A table of electron affinity and minimum direct gap for films with (110) faces

For 9 films with (110) faces, the table gives the electron affinity and minimum direct gap. These are calculated values, obtained with r2SCAN in the unnamed code.

| crystal | crystal structure | film | electron affinity (eV) | minimum direct gap (eV) |
|---|---|---|---|---|
| NaH(110) | rock salt | 6.8 Å | 0.95 | 4.16 |
| LiH(110) | rock salt | 14.2 Å | 0.98 | 3.67 |
| LiCl(110) | rock salt | 3.6 Å | 1.35 | 6.03 |
| MgZnO2(110) | P4/mmm | 8.5 Å | 2.75 | 3.36 |
| Cd2SeS(110) | I-42d | 6.3 Å | 3.97 | 2.01 |
| GaAlAs2(110) | I-42d | 10.0 Å | 4.28 | 1.60 |
| ZnCdO2(110) | P4/mmm | 9.0 Å | 4.38 | 1.95 |
| TlPbI3(110) | Cmcm | 4.4 Å | 4.39 | 1.91 |
| CdSe(110) | – | 8 Å, Se at the surface | 4.83 | 0.37 |

On the whole, a larger minimum direct gap goes with a smaller electron affinity, but not in every case. One exception is LiCl(110), with a minimum direct gap of 6.03 eV and an electron affinity of 1.35 eV, compared with NaH(110), with a minimum direct gap of 4.16 eV and an electron affinity of 0.95 eV. Its minimum direct gap is larger, but its electron affinity is larger. The minimum direct gap is largest for LiCl(110), with 6.03 eV, and smallest for CdSe(110), with 0.37 eV.